## Computed longitudinal speed of sound and elastic constant C33 across crystals that contain indium

For 15 crystals that contain indium I computed the longitudinal speed of sound and elastic constant C33 with PET-MAD-S 1.6 in UPET 0.3.1, and the results are collected in the table below.

```
crystal             longitudinal speed of sound (km/s)  C33 (GPa)
Al2GaInSb4 (P-4m2)                                 4.1         70
YScInN3 (P3m1)                                     7.1        352
Ga2InN3 (I-4m2)                                    6.6        243
AlInO3 (P6_3/mmc)                                  7.6        329
In5SbAs3P (R3m)                                    4.0        101
LaIn2Sn (P4/mmm)                                   3.2         63
GaInSbAs (R3m)                                     4.0        102
In3AsPN (P3m1)                                     4.5        149
GaInSbAs (P3m1)                                    4.0        113
ZnAlInS4 (R3m)                                     5.4        100
Al2GaInSe6 (P-3m1)                                 3.5         39
AlIn2Sb2P (I-4m2)                                  4.1         73
InAg5 (R32)                                        3.4        126
In2AuSb3 (P-3m1)                                   2.7         61
GaInBi2 (R-3m)                                     2.8         55
```

The longitudinal speed of sound is highest for AlInO3, at 7.6 km/s, and lowest for In2AuSb3, at 2.7 km/s. On the whole, a higher elastic constant C33 goes along with a higher longitudinal speed of sound in this set. The trend breaks for InAg5 relative to Al2GaInSb4, where a higher elastic constant C33 (126 GPa rather than 70 GPa) comes with a longitudinal speed of sound that is lower, namely 3.4 km/s rather than 4.1 km/s. Splitting the table, the 3 crystals that contain nitrogen come to a mean longitudinal speed of sound of 6.1 km/s, and the others to 4.1 km/s. As with any calculation of this kind, it remains open whether all of these crystals can be made, and some of them exist only on paper.